### Calculated surface energy, density of states near the Fermi level, work function and maximum atomic spin moment of films with (111) faces

This entry collects surface energy, density of states near the Fermi level, work function and maximum atomic spin moment for 13 films with (111) faces. The values come from PBE calculations carried out in Quantum ESPRESSO 7.5.

| crystal | crystal structure | film | surface energy (J/m²) | DOS within 0.2 eV of the Fermi level (states/eV per atom) | work function (eV) | max. spin moment of an atom (μB) |
|---|---|---|---|---|---|---|
| GaFe3(111) | Cu3Au type | 6.3 Å | 1.851 | 1.069 | 4.7 | 2.6 |
| NiPt3(111) | Cu3Au type | 9.0 Å | 1.573 | 1.705 | 5.5 | 0.9 |
| Co3W(111) | Cu3Au type | 6.2 Å | 2.712 | 1.182 | 5.1 | 0.8 |
| Co(111) | fcc | 14.2 Å | 2.131 | 1.076 | 5.0 | 1.8 |
| MnZn3(111) | Cu3Au type | 8.8 Å | 1.034 | 0.569 | 4.4 | 3.6 |
| Cs2MoCl6(111) | Fm-3m | 6.1 Å | 0.060 | 0.801 | 5.0 | 1.3 |
| VAg3(111) | Cu3Au type | 7.2 Å | 0.949 | 0.975 | 4.3 | 2.8 |
| MnNi3(111) | Cu3Au type | 6.2 Å | 2.037 | 1.166 | 4.8 | 3.5 |
| Ni3Pt(111) | Cu3Au type | 8.4 Å | 1.775 | 1.667 | 5.2 | 0.8 |
| Ni(111) | fcc | 8.1 Å | 1.944 | 1.815 | 5.1 | 0.7 |
| GaNi3(111) | Cu3Au type | 6.2 Å | 1.608 | 1.091 | 4.8 | 0.4 |
| Ni3Pd(111) | Cu3Au type | 6.3 Å | 1.720 | 1.973 | 5.0 | 0.8 |
| FeNi3(111) | Cu3Au type | 8.2 Å | 2.025 | 0.843 | 5.0 | 3.0 |

The largest maximum atomic spin moment here belongs to MnZn3(111) (3.6 μB), and the smallest to GaNi3(111) (0.4 μB). As a rule, though not always, a higher density of states near the Fermi level comes with a smaller maximum atomic spin moment. The tendency does not hold for MnNi3(111) and Cs2MoCl6(111). Although MnNi3(111) has a higher density of states near the Fermi level (1.166 states/eV per atom, against 0.801 states/eV per atom for Cs2MoCl6(111)), its maximum atomic spin moment of 3.5 μB is larger than the 1.3 μB of Cs2MoCl6(111). Comparing NiPt3(111) with GaNi3(111) gives a further exception. Although the density of states near the Fermi level is higher for NiPt3(111) (1.705 states/eV per atom) than for GaNi3(111) (1.091 states/eV per atom), the maximum atomic spin moment of NiPt3(111) (0.9 μB) is larger than that of GaNi3(111) (0.4 μB). Co(111) and GaNi3(111) have almost the same density of states near the Fermi level (1.076 states/eV per atom and 1.091 states/eV per atom) but clearly different values of maximum atomic spin moment (1.8 μB and 0.4 μB).